### Summary of computed elastic constant C13 and maximum zone-centre phonon frequency without LO shift for crystals of three elements

The following table contains the calculated elastic constant C13 and maximum zone-centre phonon frequency without LO shift for 6 crystals of three elements. All values were obtained with LDA in CP2K.

| crystal | structure | C13 (GPa) | max. phonon at Γ, no LO shift (cm⁻¹) |
|---|---|---|---|
| In2SbP | R-3m | 53 | 188 |
| Ge2SeS | R-3m | 48 | 203 |
| Sn6SeS5 | P-3m1 | 49 | 229 |
| Al3SbAs2 | I-4m2 | 50 | 375 |
| CuPbO2 | P4mm | 33 | 547 |
| VCo2Si2 | I4/mmm | 160 | 598 |

The data gave no indication that the maximum zone-centre phonon frequency without LO shift and the elastic constant C13 were related. The maximum zone-centre phonon frequency without LO shift ranged from 188 cm⁻¹ for In2SbP to 598 cm⁻¹ for VCo2Si2.